The table below lists the volume per atom, refractive index and isotopically pure lattice thermal conductivity at 300 K of 7 crystals of three elements, calculated with PBEsol in the unnamed plane-wave code.

| crystal | structure | volume per atom (Å³) | long-wavelength refractive index | lattice thermal conductivity at 300 K, single isotopes (W/(m K)) |
|---|---|---|---|---|
| MgZn5Te6 | Pmm2 | 28.8 | 2.9 | 12.5 |
| Zn5Cd2S7 | R3m | 20.7 | 2.5 | 9.9 |
| Ga5AsP4 | Imm2 | 20.6 | 3.3 | 43.5 |
| KTaO3 | cubic perovskite | 12.7 | 2.3 | 15.0 |
| HfTi3O8 | C222 | 12.0 | 2.4 | 4.1 |
| HfGeO4 | I4_1/a | 10.3 | 2.2 | 11.2 |
| TiSi3O8 | C2/m | 8.5 | 2.1 | 20.2 |

As a tendency, a larger volume per atom went with a higher refractive index in this table. MgZn5Te6 and Ga5AsP4 went against the tendency. The volume per atom was larger for MgZn5Te6 (28.8 Å³) than for Ga5AsP4 (20.6 Å³), while the refractive index of MgZn5Te6 (2.9) was lower than that of Ga5AsP4 (3.3). The volume per atom hardly separated Zn5Cd2S7 (20.7 Å³) from Ga5AsP4 (20.6 Å³). The refractive index did: 2.5 for Zn5Cd2S7, 3.3 for Ga5AsP4.